For 8 crystals of three elements we compute the heat capacity at 300 K, transverse speed of sound, Grüneisen parameter and density with PET-OMAD-S, using UPET, and collect the results in the table below.

| crystal | structure | isobaric heat capacity at 300 K (J/(K·mol of atoms)) | transverse speed of sound (km/s) | Grüneisen parameter at 300 K | density (g/cm³) |
|---|---|---|---|---|---|
| Si2N2O | Cmc2_1 | 14.1 | 5.9 | 0.28 | 2.77 |
| AlInAs2 | R3m | 23.1 | 2.5 | 0.46 | 4.75 |
| GaAlSb2 | I-42d | 23.4 | 2.4 | 0.61 | 4.90 |
| Zn3CdTe4 | P-43m | 24.3 | 1.9 | 0.85 | 5.76 |
| Rb2HgO2 | I4/mmm | 23.5 | 1.5 | 1.41 | 5.60 |
| Ti4BeRu3 | Im-3m | 22.7 | 3.4 | 1.73 | 7.55 |
| BaPdAs | P-6m2 | 25.0 | 1.6 | 1.86 | 6.93 |
| LuPd2Sn | Heusler | 25.7 | 1.6 | 3.02 | 11.59 |

The density spans a range from 2.77 g/cm³ for Si2N2O to 11.59 g/cm³ for LuPd2Sn. On the whole, the density grows with the Grüneisen parameter, although the trend admits exceptions. Compare Rb2HgO2 with Zn3CdTe4. The Grüneisen parameter of Rb2HgO2 is larger (1.41 against 0.85), while its density is lower (5.60 g/cm³ against 5.76 g/cm³).